Listed: formation energy, volume per atom and density of states near the Fermi level of 11 crystals that contain ruthenium, computed with vdW-DF-C09 in SIESTA.

<table>
<tr><th>crystal</th><th>structure</th><th>formation energy (eV/atom)</th><th>volume per atom (Å³)</th><th>DOS within 0.2 eV of the Fermi level (states/eV per atom)</th></tr>
<tr><td>RuO2</td><td>rutile</td><td>-1.281</td><td>10.40</td><td>0.548</td></tr>
<tr><td>SrRuO3</td><td>Imma</td><td>-2.155</td><td>12.04</td><td>0.536</td></tr>
<tr><td>Sr2HfRuO6</td><td>C2/m</td><td>-2.947</td><td>12.79</td><td>0.289</td></tr>
<tr><td>Ba2TaRuO6</td><td>Fm-3m</td><td>-2.946</td><td>13.15</td><td>0.394</td></tr>
<tr><td>VRu3</td><td>Cu3Au type</td><td>-0.081</td><td>13.37</td><td>1.160</td></tr>
<tr><td>Al3RhRu2</td><td>P4/mmm</td><td>-0.771</td><td>13.38</td><td>0.617</td></tr>
<tr><td>TiAlRu6</td><td>Pmm2</td><td>-0.177</td><td>13.77</td><td>0.973</td></tr>
<tr><td>TaAlRu2</td><td>P4/mmm</td><td>-0.643</td><td>14.55</td><td>0.230</td></tr>
<tr><td>Ba2RuPbO6</td><td>P4/mmm</td><td>-1.995</td><td>14.83</td><td>0.223</td></tr>
<tr><td>Sr2RuS2O2</td><td>Imm2</td><td>-1.841</td><td>18.00</td><td>0.444</td></tr>
<tr><td>NiRuBi2</td><td>P-3m1</td><td>0.288</td><td>20.19</td><td>0.701</td></tr>
</table>

NiRuBi2 has the highest formation energy in the table, at 0.288 eV/atom. Sr2HfRuO6 has the lowest, at -2.947 eV/atom. Where the density of states near the Fermi level is higher, the formation energy is usually higher as well. Against this trend, the formation energy of SrRuO3 (-2.155 eV/atom) is lower than that of TaAlRu2 (-0.643 eV/atom), even though the density of states near the Fermi level of SrRuO3 (0.536 states/eV per atom) is higher than that of TaAlRu2 (0.230 states/eV per atom). Averaged over the 6 crystals that contain oxygen, the formation energy is -2.194 eV/atom. Over the remaining crystals it is -0.277 eV/atom. Calculations like these leave open whether all of the crystals can be made. Some of them are only known on paper.